Below are 10 crystals that contain indium with their volume per atom and density. The values come from calculations with CHGNet 0.3.0, run in the chgnet package. The column for mean atomic mass follows directly from each formula.

<table>
<tr><th>crystal</th><th>structure</th><th>mean atomic mass (u)</th><th>volume per atom (Å³)</th><th>density (g/cm³)</th></tr>
<tr><td>InCoF4</td><td>P-43m</td><td>41.6</td><td>17.737</td><td>3.9</td></tr>
<tr><td>InAgS2</td><td>I-42d</td><td>71.7</td><td>25.247</td><td>4.7</td></tr>
<tr><td>AlIn3As3P</td><td>P3m1</td><td>78.4</td><td>27.035</td><td>4.8</td></tr>
<tr><td>YAl2InAs4</td><td>P4/mmm</td><td>69.7</td><td>22.073</td><td>5.2</td></tr>
<tr><td>InAlN2</td><td>R3m</td><td>42.5</td><td>13.280</td><td>5.3</td></tr>
<tr><td>Ti4AlInO2</td><td>P-6m2</td><td>45.7</td><td>14.141</td><td>5.4</td></tr>
<tr><td>InSb</td><td>wurtzite</td><td>118.3</td><td>36.609</td><td>5.4</td></tr>
<tr><td>ScGaIn2N4</td><td>I-4</td><td>50.0</td><td>14.638</td><td>5.7</td></tr>
<tr><td>GaIn2Sb2N</td><td>I-4m2</td><td>92.8</td><td>26.122</td><td>5.9</td></tr>
<tr><td>GdInPt4</td><td>F-43m</td><td>175.4</td><td>18.833</td><td>15.5</td></tr>
</table>

The mean atomic mass and the volume per atom tend to rise together. A higher mean atomic mass mostly goes with a larger volume per atom. One exception is GdInPt4. It has a higher mean atomic mass than AlIn3As3P (175.4 u against 78.4 u), but a smaller volume per atom (18.833 Å³ against 27.035 Å³). A further exception is Ti4AlInO2 compared with InCoF4. The mean atomic mass of Ti4AlInO2 is higher, 45.7 u compared with 41.6 u. Yet its volume per atom, 14.141 Å³, is smaller than the 17.737 Å³ of InCoF4. The volume per atom ranges from 13.280 Å³ for InAlN2 to 36.609 Å³ for InSb.

These calculations do not show whether all of these crystals can be made. Some exist only on paper.